**Calculated Fermi velocity, density of states near the Fermi level and volume per atom for elemental crystals**

The table lists the Fermi velocity, density of states near the Fermi level and volume per atom of 10 elemental crystals, calculated with r2SCAN+SOC in the unnamed plane-wave code.

<table>
<tr><th>crystal</th><th>structure</th><th>mean Fermi velocity (×10⁵ m/s)</th><th>DOS within 0.2 eV of the Fermi level (states/eV per atom)</th><th>volume per atom (Å³)</th></tr>
<tr><td>V</td><td>Fddd</td><td>4.1</td><td>1.226</td><td>13.4</td></tr>
<tr><td>Zr</td><td>bcc</td><td>4.1</td><td>1.779</td><td>23.0</td></tr>
<tr><td>Pa</td><td>I4/mmm</td><td>4.8</td><td>2.114</td><td>24.7</td></tr>
<tr><td>Mo</td><td>Fddd</td><td>5.1</td><td>0.690</td><td>15.9</td></tr>
<tr><td>Nb</td><td>Fddd</td><td>5.8</td><td>1.063</td><td>18.4</td></tr>
<tr><td>Na</td><td>I4/mmm</td><td>11.2</td><td>0.442</td><td>37.7</td></tr>
<tr><td>Cu</td><td>fcc</td><td>11.4</td><td>0.285</td><td>11.4</td></tr>
<tr><td>Ag</td><td>fcc</td><td>14.7</td><td>0.263</td><td>17.3</td></tr>
<tr><td>Cd</td><td>hcp</td><td>14.9</td><td>0.202</td><td>22.0</td></tr>
<tr><td>Sn</td><td>I4/mmm</td><td>15.9</td><td>0.501</td><td>27.2</td></tr>
</table>

With 37.7 Å³, Na shows the largest volume per atom of the crystals listed, whereas Cu shows the smallest volume per atom, 11.4 Å³. The table reveals no consistent connection between Fermi velocity and volume per atom. Although the Fermi velocity of Na (11.2 ×10⁵ m/s) is close to that of Cu (11.4 ×10⁵ m/s), the volume per atom is 37.7 Å³ for Na and 11.4 Å³ for Cu.